The minimum optical phonon frequency and formation energy of crystals that contain boron

This table brings together 10 crystals that contain boron and their minimum optical phonon frequency and formation energy. The numbers come from PET-OMat-S calculations run in UPET.

| crystal | structure | min. optical phonon at Γ (cm⁻¹) | formation energy (eV/atom) |
|---|---|---|---|
| B2AsN | P-4m2 | 307 | 0.098 |
| B2AsN | P3m1 | 180 | 0.162 |
| MnCoPt2B2 | Cm | 97 | −0.142 |
| B2TeS2 | I4_1md | 63 | −0.133 |
| Al4BSb2As3 | R3m | 38 | −0.046 |
| In4BSb2P3 | R3m | 24 | 0.196 |
| YAlB2N4 | P3m1 | −66 | −0.632 |
| FeCoPt2B2 | Fmm2 | −80 | −0.032 |
| Os2B3C | Pmn2_1 | −96 | 0.189 |
| Ni4BC | I422 | −182 | 0.104 |

Of all the crystals in the table, In4BSb2P3 has the highest formation energy at 0.196 eV/atom, while YAlB2N4 has the lowest formation energy at −0.632 eV/atom. The minimum optical phonon frequency does not follow the formation energy in any obvious way across this set of crystals. A quick reminder about the phonon frequencies listed here: a negative entry marks an imaginary frequency, and that tells us the structure is not stable in this form.